Listed below are 13 sheets that contain tellurium together with their mean nearest-neighbour distance, density of states near the Fermi level and layer spacing. All values were obtained from PBE+D3(BJ) calculations performed in GPAW.

```
crystal         form  mean nearest-neighbour distance (Å)  DOS within 0.2 eV of the Fermi level (states/eV per atom)  layer spacing (Å)
Ge2P2Te     3 layers                               2.4321                                                        0.4             10.103
In2Te3      2 layers                               2.9273                                                        0.3              9.359
WTeC        2 layers                               2.3185                                                        0.5              8.363
WTe2        3 layers                               2.7417                                                        0.2              6.839
ZrTe2       2 layers                               2.8854                                                        0.3              6.585
TaTeSe      2 layers                               2.6617                                                        0.9              6.540
Pt2TeS      2 layers                               2.4667                                                        0.5              6.422
VTe2        4 layers                               2.6736                                                        0.7              6.421
HfTaTe2Se2  3 layers                               2.6814                                                        0.5              6.381
ZrHfTe2Se2  3 layers                               2.7355                                                        0.2              6.368
NbTeS       4 layers                               2.5724                                                        1.0              6.364
BeSiTeC     3 layers                               2.0202                                                        0.2              6.269
TiTeSe      3 layers                               2.6081                                                        0.4              6.243
```

Within the table, the layer spacing is largest for Ge2P2Te, at 10.103 Å, and smallest for TiTeSe, at 6.243 Å. Within the present data, the mean nearest-neighbour distance gives little indication of the layer spacing.